# Table of formation energy, elastic constant C13 and bulk modulus for crystals of space group R-3m

This table covers formation energy, elastic constant C13 and bulk modulus for 7 crystals of space group R-3m. The numbers come from calculations. They were run in UPET with PET-OMat-S.

| crystal | formation energy (eV/atom) | C13 (GPa) | bulk modulus (GPa) |
|---|---|---|---|
| Ge3SnTe4 | −0.129 | 32 | 41 |
| ZrGeN2 | −0.594 | 71 | 138 |
| CrFeCo4Ge2 | −0.136 | 100 | 182 |
| CoCuSi4 | −0.153 | 102 | 132 |
| TiNbAl2Ru4 | −0.693 | 149 | 213 |
| ZrTi4N5 | −1.758 | 180 | 263 |
| HfNb6N7 | −1.043 | 228 | 267 |

The top value of the formation energy belongs to Ge3SnTe4: −0.129 eV/atom. The bottom value belongs to ZrTi4N5: −1.758 eV/atom. The elastic constant C13 and the formation energy tend to move in opposite directions. A higher elastic constant C13 usually comes with a lower formation energy. CrFeCo4Ge2 and ZrGeN2 break this trend. CrFeCo4Ge2 has the higher elastic constant C13 of the two, 100 GPa against 71 GPa. Yet its formation energy is higher: −0.136 eV/atom against −0.594 eV/atom. 3 of the crystals contain nitrogen. Their mean formation energy is −1.132 eV/atom. For the others it is −0.278 eV/atom.